### Crystals that contain nitrogen: formation energies

For 17 crystals that contain nitrogen, the formation energies are given in the following table. The values were obtained from calculations with PET-MAD-S 1.6 in UPET. Unlike the other values, the mean atomic mass is not a calculated result. It is taken from the formula.

```
crystal             formation energy (eV/atom)  mean atomic mass (u)
Zr3HfTiN5 (Imm2)                       -1.9448                  57.0
Hf3CuN4 (Pm-3m)                        -1.4676                  81.9
Ti2Nb2CN3 (I4/mmm)                     -1.4231                  41.9
Y2Sc2BN5 (I4/mmm)                      -1.3749                  34.9
Ta2NbN3 (P-62m)                        -1.3149                  82.8
Hf2SN (P4/mmm)                         -1.2907                 100.8
Zr2NbCN2 (Cm)                          -1.1736                  52.6
TiSi4GeN8 (Pm)                         -1.1295                  24.6
Y3ZnN (Pm-3m)                          -0.9224                  69.2
Sc3InB2N6 (C2)                         -0.8992                  29.6
YGa6InN8 (P-42m)                       -0.6370                  45.9
YGa4BN6 (P3m1)                         -0.6125                  38.6
LiGe2N3 (Cmc2_1)                       -0.4794                  32.4
AlB3P2N2 (Amm2)                        -0.2406                  18.7
NbRuN2 (P-3m1)                         -0.1860                  55.5
CsCd4AsN2 (P4/mmm)                      0.2071                  85.7
InN (NiAs type)                         0.2334                  64.4
```

A clear link between formation energy and mean atomic mass is not apparent in this set of crystals. If only the 3 crystals that contain hafnium are considered, a mean formation energy of -1.5677 eV/atom is obtained, compared with -0.7109 eV/atom for the remaining crystals.